The following table summarises calculated density, band gap and lattice parameter b for 9 crystals of space group P2_1/m that contain nitrogen, obtained with PBE in VASP 6.6.1.

| crystal | density (g/cm³) | band gap (eV) | b (Å) |
|---|---|---|---|
| ZrHfTaN3 | 11.86 | 0.00 | 3.179 |
| ScAlInN3 | 5.74 | 1.72 | 3.154 |
| HfSiGeN4 | 6.00 | 2.16 | 3.138 |
| HfTi2N3 | 8.44 | 0.00 | 3.084 |
| Ti3CN2 | 5.19 | 0.00 | 3.023 |
| Sc3AlN4 | 4.19 | 0.29 | 3.124 |
| ZrHfRuN3 | 9.97 | 0.00 | 3.235 |
| ZrSi2N4 | 3.82 | 1.95 | 3.073 |
| Zr2HfN3 | 9.31 | 0.00 | 3.232 |

Sorting the crystals by density reveals a general tendency for the lattice parameter b to be larger where the density is higher. Comparing HfTi2N3 with ScAlInN3 shows a departure from the tendency: HfTi2N3 has the higher density (8.44 g/cm³ versus 5.74 g/cm³) but the smaller lattice parameter b (3.084 Å versus 3.154 Å). Of the crystals listed, ZrHfRuN3 has the largest lattice parameter b (3.235 Å), while the smallest lattice parameter b belongs to Ti3CN2 (3.023 Å).